Here we give the ionisation energy and electron affinity for 10 films with (11-20) faces. These are calculated values, obtained with LDA in SIESTA. The crystal structures used here had been relaxed beforehand with PBE.

```
crystal          crystal structure              film  ionisation energy (eV)  electron affinity (eV)
BePdF6(11-20)                  R-3            12.0 Å                   9.416                     9.3
LiBiO3(11-20)                 R-3c             8.2 Å                   7.391                     7.4
CdHgS2(11-20)                 P3m1             6.3 Å                   6.168                     4.4
In3As2P(11-20)                P3m1             6.5 Å                   5.189                     4.6
Ga3SbAsP(11-20)               P3m1             6.2 Å                   5.114                     4.8
AlGaAsN(11-20)                 R3m             7.1 Å                   4.982                     4.2
Si3Sn(11-20)                   R3m  12.2 Å, H-capped                   4.621                     3.8
SiGe(11-20)                   R-3m   9.9 Å, H-capped                   4.610                     3.8
SiGe5(11-20)                  P3m1   8.1 Å, H-capped                   4.597                     3.6
Si2GeC(11-20)                 P3m1             6.9 Å                   4.532                     4.4
```

There is a general trend for the electron affinity and the ionisation energy to rise together, although it does not hold for every crystal. Compare Si2GeC(11-20) and Si3Sn(11-20). The electron affinity of Si2GeC(11-20) (4.4 eV) is larger than that of Si3Sn(11-20) (3.8 eV), but the ionisation energy of Si2GeC(11-20) (4.532 eV) is lower than that of Si3Sn(11-20) (4.621 eV).